Here we look at 10 crystals that contain selenium. For each one, the volume per atom and effective electron mass were computed with WC, using GPAW, and the results are collected in the table.

```
crystal,structure,volume per atom (Å³),electron mass (mₑ)
OsTeSe,Pmn2_1,20.48,0.377
CdCu2SiSe4,I-42m,22.05,0.050
MgHgTeSe,P3m1,30.51,0.050
Li2Ga2SeS3,C2,20.84,0.301
AlCu2BSe4,I-4,18.98,0.131
CsAlSe2,Fd-3m,38.35,0.172
CaSe,CsCl type,23.32,0.454
Ga2TeSeS,Cc,26.84,0.352
GaCu2BSe4,I-4,19.11,0.099
CaCo2Se4,spinel,20.90,0.418
```

For effective electron mass and volume per atom, this table shows no clear relation. Splitting the table helps here. Crystals that contain copper, 3 in all, average 20.05 Å³ in volume per atom, and the rest average 25.89 Å³.